### Calculated density and mean nearest-neighbour distance for crystals that contain potassium

I ran PBEsol calculations in Quantum ESPRESSO 7.5 for 11 crystals that contain potassium. The table gives their density and mean nearest-neighbour distance. The mean atomic mass is not a result of the calculations. It follows from the formula.

```
crystal               mean atomic mass (u)  density (g/cm³)  mean nearest-neighbour distance (Å)
K4BeAs2 (R-3m)                        45.0              2.3                                2.793
KLiF2 (P4/mmm)                        21.0              2.4                                2.450
RbKCl2 (P4/mmm)                       48.9              2.5                                3.198
CsKSe (half-Heusler)                  83.7              3.3                                3.461
KTe (P-62m)                           83.3              3.4                                3.167
KZnAs (P-6m2)                         59.8              3.8                                2.782
CsKZnS2O6 (R3m)                       36.1              3.9                                1.856
K2AgF3 (P-3m1)                        40.5              3.9                                2.551
K2SnPbH6 (P4/mmm)                     41.0              4.1                                2.332
KMo3Te3 (P6_3/m)                     101.4              6.5                                2.843
KNaTa2O6 (Pmm2)                       52.0              6.9                                2.139
```

Crystals with a higher mean atomic mass mostly have a larger mean nearest-neighbour distance as well. It is a tendency, not a strict rule. Compare KNaTa2O6 with K2AgF3. KNaTa2O6 has the higher mean atomic mass of the two, 52.0 u against 40.5 u. Its mean nearest-neighbour distance is still smaller, 2.139 Å against 2.551 Å. These results do not tell us which of the crystals can be made. Some have never been made and exist only on paper.